Point defects in crystals that contain tungsten compared by density of states near the Fermi level, distance to the site's neighbours and change in volume per atom

Using the unnamed code, the density of states near the Fermi level, distance to the site's neighbours and change in volume per atom of 10 point defects in crystals that contain tungsten were calculated with PBE. The results are set out in the table below.

```
crystal,crystal structure,defect,DOS within 0.4 eV of the Fermi level (states/eV per atom),mean distance to neighbours (Å),change in volume (%)
Ni3W4,Fmm2,25% Mn,0.918,2.65,-4.3
W3Mo,Cmmm,25% Cr,0.537,2.72,-1.4
NbVW2,P2/m,25% Re,0.642,2.73,-1.1
W2B,I4/mcm,"6.25% Re, −2% biaxial strain in the (001) plane",0.555,2.75,-0.2
WMoSi3Ge,Amm2,"Al-doped, cell of 36 atoms",0.180,2.66,-0.1
TaW2,Fmmm,"6.25% Nb, −1.2% biaxial strain in the (001) plane",0.537,2.97,0.2
TaW2Mo2N5,P3m1,"O-doped, cell of 40 atoms",0.459,2.34,0.9
Al5W,P6_322,"Cd-doped, cell of 36 atoms",0.194,2.84,1.2
VW2N3,Amm2,10% Sn,0.481,2.34,2.4
TaWN2,Pmm2,"Bi-doped, cell of 24 atoms",0.355,2.47,4.1
```

As a rule, though not always, the crystals whose density of states near the Fermi level is higher are those whose change in volume per atom is smaller. The tendency has exceptions. One is VW2N3 with 10% Sn, which has a higher density of states near the Fermi level than Al-doped WMoSi3Ge (0.481 states/eV per atom against 0.180 states/eV per atom) but a change in volume per atom of 2.4 %, larger than the -0.1 % of Al-doped WMoSi3Ge. Of all the crystals listed, Bi-doped TaWN2 has the largest change in volume per atom (4.1 %) and Ni3W4 with 25% Mn the smallest (-4.3 %). Averaged over the 3 crystals that contain nitrogen, the change in volume per atom is 2.5 %. Over the remaining crystals it is -0.8 %.